## Table of longitudinal speed of sound and elastic constant C11 for crystals of three elements

20 crystals of three elements with their longitudinal speed of sound and elastic constant C11, calculated with PET-OMat-S in UPET 0.3.1.

| crystal | longitudinal speed of sound (km/s) | C11 (GPa) |
|---|---|---|
| ZrRu2N3 (P-3m1) | 7.31 | 533.8 |
| Pt2WMo (P4/mmm) | 5.03 | 515.5 |
| ScRu3C (Pm-3m) | 6.94 | 466.2 |
| Ta6Si2B (P-62m) | 5.19 | 375.9 |
| Ti3Ru2Mo (P4/mmm) | 6.00 | 326.5 |
| AlCoNi (P3m1) | 6.01 | 255.2 |
| Al4Co3Rh (Im-3m) | 6.72 | 250.0 |
| MgGeN2 (I-42d) | 7.65 | 233.2 |
| FeCo2Ni (I-4m2) | 5.71 | 229.4 |
| NiIrSi4 (R-3m) | 5.39 | 195.4 |
| Sc3AlGe (Pm-3m) | 6.01 | 165.8 |
| Al6Ni2Ru (P-3m1) | 6.01 | 163.4 |
| Co2NiTe4 (spinel) | 4.07 | 135.7 |
| InPd2Sn (P4/mmm) | 3.53 | 128.3 |
| CsAlO2 (Fd-3m) | 5.66 | 116.6 |
| Pt4Bi7Sb (R3) | 2.88 | 102.3 |
| LaCu3Sn2 (P6/mmm) | 3.77 | 98.6 |
| Nb4FeS8 (F-43m) | 4.74 | 89.1 |
| Ca4Bi2O (I4/mmm) | 3.97 | 87.2 |
| Ge5Sn2Pb3 (I-4m2) | 3.32 | 74.5 |

Longitudinal speed of sound ranges from 2.88 km/s for Pt4Bi7Sb to 7.65 km/s for MgGeN2. Where elastic constant C11 is higher, longitudinal speed of sound is mostly higher as well. An exception is Pt2WMo: its elastic constant C11 is higher than that of Sc3AlGe (515.5 GPa against 165.8 GPa), yet its longitudinal speed of sound is lower (5.03 km/s against 6.01 km/s). The same holds for Ta6Si2B against Al6Ni2Ru, where the elastic constant C11 is higher for Ta6Si2B (375.9 GPa against 163.4 GPa) while the longitudinal speed of sound is lower (5.19 km/s against 6.01 km/s). Elastic constant C11 hardly separates MgGeN2 and FeCo2Ni (233.2 GPa, 229.4 GPa), but longitudinal speed of sound does (7.65 km/s, 5.71 km/s). Crystals that contain tin (3 of them) average 3.54 km/s in longitudinal speed of sound, against 5.61 km/s for the others.